Calculated lattice parameter a and formation energy for crystals of space group R3m that contain antimony

The table lists the lattice parameter a and formation energy of 11 crystals of space group R3m that contain antimony, calculated with PBEsol+D3 in SIESTA 5.4.2. The formula alone fixes the mean atomic mass, so it is not a calculated result.

| crystal | a (Å) | mean atomic mass (u) | formation energy (eV/atom) |
|---|---|---|---|
| BiSbS3 | 3.960 | 85 | -0.4464 |
| GaSbTeSe2 | 3.989 | 95 | -0.2770 |
| Ga4SbAsP2 | 4.006 | 67 | -0.2553 |
| InSbSe3 | 4.014 | 95 | -0.4344 |
| Al4SbAsP2 | 4.016 | 46 | -0.3746 |
| BiSbSe3 | 4.100 | 114 | -0.3497 |
| InSbTeSe2 | 4.128 | 104 | -0.3316 |
| BiSbTeSe2 | 4.181 | 123 | -0.2614 |
| In4SbAsP2 | 4.298 | 90 | -0.1229 |
| BiSbTe3 | 4.343 | 143 | -0.1835 |
| AlIn6Sb7 | 4.570 | 112 | -0.0724 |

The table shows a tendency for the formation energy to increase with the lattice parameter a. Compare Al4SbAsP2 with GaSbTeSe2: Al4SbAsP2 has the larger lattice parameter a (4.016 Å versus 3.989 Å) but the lower formation energy (-0.3746 eV/atom versus -0.2770 eV/atom). BiSbS3 3.960 Å, BiSbSe3 4.100 Å, BiSbTe3 4.343 Å: each step moves one element down its group, and each step raises the lattice parameter a. Of the crystals, 4 contain indium. Their mean lattice parameter a is 4.253 Å, compared with 4.085 Å for the rest.